Results for crystals that contain magnesium: density and maximum zone-centre phonon frequency without LO shift

We calculate the density and maximum zone-centre phonon frequency without LO shift of 8 crystals that contain magnesium with PW91, using SIESTA 5.4.2, and collect the values in the table below.

```
crystal      structure  density (g/cm³)  max. phonon at Γ, no LO shift (cm⁻¹)
MgSnN2             R3m             4.79                                 633.8
MgAlIr2        Heusler            12.64                                 363.1
MgSiN2             R3m             2.98                                1029.1
MgSc2Al        Heusler             2.80                                 274.1
MgAlRh2        Heusler             7.48                                 342.9
MgCdAsCl         P-6m2             3.87                                 223.1
MgGeN2             R3m             4.12                                 775.9
Mg2Sn     antifluorite             3.49                                 202.2
```

The highest maximum zone-centre phonon frequency without LO shift belongs to MgSiN2 (1029.1 cm⁻¹), the lowest to Mg2Sn (202.2 cm⁻¹). Across these crystals, knowing the maximum zone-centre phonon frequency without LO shift tells little about the density. With only one element exchanged down its group, the maximum zone-centre phonon frequency without LO shift drops step by step: MgSiN2 1029.1 cm⁻¹, MgGeN2 775.9 cm⁻¹, MgSnN2 633.8 cm⁻¹. For the 3 crystals that contain nitrogen, the mean maximum zone-centre phonon frequency without LO shift comes to 812.9 cm⁻¹. The remaining crystals average 281.1 cm⁻¹.

With PW91, calculated volumes are usually a little too large, so the densities are a little too low.